Crystals of three elements: calculated density and density of states near the Fermi level

Using the unnamed code at the r2SCAN+rVV10 level, we calculated the density and density of states near the Fermi level of 13 crystals of three elements. The results are tabulated below.

| crystal | density (g/cm³) | DOS within 0.2 eV of the Fermi level (states/eV per atom) |
|---|---|---|
| AlCuPt2 (P4/mmm) | 14.653 | 0.18 |
| Al3NiCu2 (P4/mmm) | 5.957 | 0.21 |
| CdSnO2 (P-6m2) | 6.521 | 0.21 |
| BaSrSi4 (P-3m1) | 3.859 | 0.24 |
| ThCoPb (P-62m) | 12.750 | 0.30 |
| InBP2 (P-3m1) | 4.605 | 0.32 |
| Hg3TeS2 (I4/mmm) | 9.436 | 0.37 |
| Ti3Al2Mo (P-3m1) | 5.129 | 0.39 |
| Pd4SiGe (P-6m2) | 10.154 | 0.44 |
| ThRu2Ge2 (I4/mmm) | 10.657 | 0.44 |
| ScZnNi (Cmcm) | 6.200 | 0.56 |
| TiAl2Ir (I4/mmm) | 8.457 | 0.60 |
| Ca2Bi2Te5 (P-3m1) | 5.962 | 0.65 |

Sorting by density of states near the Fermi level does not bring the density into any recognisable order. The highest density of states near the Fermi level in the table belongs to Ca2Bi2Te5, at 0.65 states/eV per atom, and the lowest to AlCuPt2, at 0.18 states/eV per atom.